### Crystals of space group P-4m2 that contain sulfur: heat capacity at 300 K, Grüneisen parameter, minimum direct gap and entropy at 298 K

Here are 13 crystals of space group P-4m2 that contain sulfur with their heat capacity at 300 K, Grüneisen parameter, minimum direct gap and entropy at 298 K, all calculated with PBEsol in VASP 6.6.1.

| crystal | isobaric heat capacity at 300 K (J/(K·mol of atoms)) | Grüneisen parameter at 300 K | minimum direct gap (eV) | entropy at 298 K (J/(K·mol of atoms)) |
|---|---|---|---|---|
| Be2SeS | 19.0 | 0.832 | 2.539 | 18.4 |
| ZnCd3S4 | 23.1 | 0.566 | 1.157 | 34.6 |
| Cd4Se3S | 23.9 | 0.445 | 0.568 | 41.4 |
| ZnHgS2 | 23.1 | 0.656 | 0.481 | 36.3 |
| MgCd3S4 | 22.9 | 0.478 | 1.454 | 33.6 |
| Zn4Se3S | 23.5 | 0.804 | 1.378 | 34.5 |
| CdZnS2 | 22.9 | 0.654 | 1.375 | 33.0 |
| Zn2SeS | 23.2 | 0.805 | 1.545 | 32.8 |
| CdHgS2 | 23.3 | 0.368 | 0.188 | 39.9 |
| Zn2TeS | 23.6 | 0.882 | 0.891 | 35.6 |
| MgZnS2 | 22.3 | 0.570 | 2.550 | 27.8 |
| MgHgS2 | 22.7 | 0.247 | 1.077 | 34.8 |
| Cd3HgS4 | 23.2 | 0.409 | 0.561 | 38.1 |

Crystals with a larger minimum direct gap mostly have a lower entropy at 298 K, though not without exception. Against this tendency, Cd4Se3S has a larger minimum direct gap than ZnHgS2 (0.568 eV against 0.481 eV) and yet a higher entropy at 298 K (41.4 J/(K·mol of atoms) against 36.3 J/(K·mol of atoms)). Be2SeS has an entropy at 298 K of 18.4 J/(K·mol of atoms) and MgZnS2 one of 27.8 J/(K·mol of atoms), although their minimum direct gap is almost the same (2.539 eV and 2.550 eV).